**Results for films that contain cobalt: mean nearest-neighbour distance, surface energy and density of states near the Fermi level**

Each of the 10 films that contain cobalt in the table was calculated with PBEsol in VASP, and the columns give the resulting mean nearest-neighbour distance, surface energy and density of states near the Fermi level.

```
crystal         crystal structure    film  mean nearest-neighbour distance (Å)  surface energy (J/m²)  DOS within 0.2 eV of the Fermi level (states/eV per atom)
Al2CoIr(110)               P4/mmm   4.1 Å                               2.4596                    2.4                                                        1.1
Al3CoNi2(100)                Cmmm   4.0 Å                               2.4493                    2.0                                                        0.8
HfCo2Si2(100)              I4/mmm   7.4 Å                               2.3151                    2.9                                                        1.0
CoCuSiGe(010)              Pmc2_1  11.5 Å                               2.3085                    1.7                                                        0.5
Al3CoNiPt(010)               Amm2   4.1 Å                               2.4906                    1.9                                                        0.7
CoNi3B2(110)                 Fmm2   3.6 Å                               1.9383                    2.7                                                        0.9
AlCoRu(001)                  Cmcm   8.5 Å                               2.4110                    2.1                                                        1.2
Ta2Co(101)                 I4/mcm   5.7 Å                               2.4920                    3.1                                                        1.3
CoSn2(101)                 I4/mcm  10.2 Å                               2.6008                    0.9                                                        0.7
MnCoSn2(110)              Heusler   4.4 Å                               2.7046                    0.6                                                        0.9
```

The density of states near the Fermi level generally follows the surface energy: a higher surface energy mostly comes with a higher density of states near the Fermi level. Al3CoNiPt(010) has a higher surface energy than MnCoSn2(110) (1.9 J/m² against 0.6 J/m²), yet its density of states near the Fermi level is lower: 0.7 states/eV per atom against 0.9 states/eV per atom. The highest surface energy in the table belongs to Ta2Co(101) (3.1 J/m²), the lowest to MnCoSn2(110) (0.6 J/m²).